For 10 crystals of four elements, we calculated the transverse speed of sound and minimum optical phonon frequency with Stillinger-Weber in LAMMPS, and the results are collected in the table below. The mean atomic mass is not a calculated quantity but follows directly from the chemical formula.

| crystal | transverse speed of sound (km/s) | min. optical phonon at Γ (cm⁻¹) | mean atomic mass (u) |
|---|---|---|---|
| Zn2Cd2SeS3 (Cm) | 2.762 | 89 | 66.34 |
| Zn2CdHgTe4 (Cm) | 1.709 | 47 | 119.27 |
| Zn2Cd3HgS6 (Cm) | 2.524 | 67 | 71.75 |
| Zn3HgTe2Se2 (Pmm2) | 2.005 | 52 | 101.23 |
| Zn2Cd3HgTe6 (Cm) | 1.765 | 45 | 119.51 |
| Zn2Cd2Te3Se (P3m1) | 1.979 | 41 | 102.17 |
| Cd4HgTe3Se2 (R3m) | 1.860 | 29 | 119.10 |
| ZnCd4HgS6 (Cm) | 2.578 | 71 | 75.66 |
| Cd3Hg3Te4S2 (Pm) | 1.705 | 38 | 126.13 |
| Zn3Hg3Se2S4 (P3m1) | 2.072 | 29 | 90.34 |

A higher mean atomic mass mostly goes together with a lower transverse speed of sound. Exceptions do occur. Zn2Cd3HgTe6 has a higher mean atomic mass than Zn2CdHgTe4 (119.51 u against 119.27 u), yet its transverse speed of sound is higher (1.765 km/s against 1.709 km/s). Among the crystals listed, the highest transverse speed of sound is found for Zn2Cd2SeS3, at 2.762 km/s, while Cd3Hg3Te4S2 has the lowest, at 1.705 km/s.

Some of these crystals exist only on paper, and calculations of this kind cannot tell whether all of them can be made.